**Crystals of three elements: calculated maximum zone-centre phonon frequency without LO shift, mean nearest-neighbour distance and elastic constant C11**

Covered here: 13 crystals of three elements, each with its maximum zone-centre phonon frequency without LO shift, mean nearest-neighbour distance and elastic constant C11 as calculated by PET-OMat-S in UPET 0.3.1.

```
crystal    structure  max. phonon at Γ, no LO shift (cm⁻¹)  mean nearest-neighbour distance (Å)  C11 (GPa)
Sc2FeSe4      spinel                                   253                                2.531      83.46
Co2PdSi6       P-3m1                                   368                                2.311     206.59
Si3PbC4         P3m1                                   879                                1.923     338.32
Al2NiAg        P-6m2                                   305                                2.552     133.30
Mg6CuAu       P4/mmm                                   298                                2.983      54.67
Zr3HfN4         R-3m                                   511                                2.278     407.78
Al2CoNi       I4/mmm                                   361                                2.468     287.78
ZnCr2Te4      spinel                                   244                                2.702      78.81
AgPt3B        P6/mmm                                   612                                2.278     265.98
TaNbCo4         R-3m                                   357                                2.510     370.88
Ni7Pd2Sn3       P3m1                                   236                                2.547     240.20
NiAuSn2         P3m1                                   251                                2.635     114.46
Mn3Co3Pt2       P4mm                                   252                                2.553     205.70
```

Among all entries, Si3PbC4 shows the highest maximum zone-centre phonon frequency without LO shift (879 cm⁻¹) and Ni7Pd2Sn3 the lowest (236 cm⁻¹). Maximum zone-centre phonon frequency without LO shift and mean nearest-neighbour distance tend to move in opposite directions here: where the maximum zone-centre phonon frequency without LO shift is higher, the mean nearest-neighbour distance is usually smaller. Consider Mg6CuAu and Ni7Pd2Sn3. Although the maximum zone-centre phonon frequency without LO shift of Mg6CuAu is higher (298 cm⁻¹ against 236 cm⁻¹), its mean nearest-neighbour distance is larger: 2.983 Å against 2.547 Å.